The band gap and density in this table belong to 9 crystals of space group P2_1/m and result from calculations with LDA in SIESTA 5.4.2.

\begin{tabular}{lrr}
\hline
crystal & band gap (eV) & density (g/cm³) \\
\hline
ZrHfO4 & 4.093 & 8.61 \\
Sc2InN3 & 1.155 & 5.98 \\
ZrHfS4 & 0.636 & 5.84 \\
SnSeS & 0.349 & 5.53 \\
ZrPtSe4 & 0.264 & 7.45 \\
SiGe2P4 & 0.000 & 3.15 \\
MoTe2 & 0.000 & 7.93 \\
TiPtSe4 & 0.000 & 7.51 \\
ZrHfSe4 & 0.000 & 6.87 \\
\hline
\end{tabular}

If you average the band gap over the 3 crystals that contain hafnium, you get 1.576 eV. For the remaining crystals you get 0.295 eV. This set of crystals shows no clear link between band gap and density.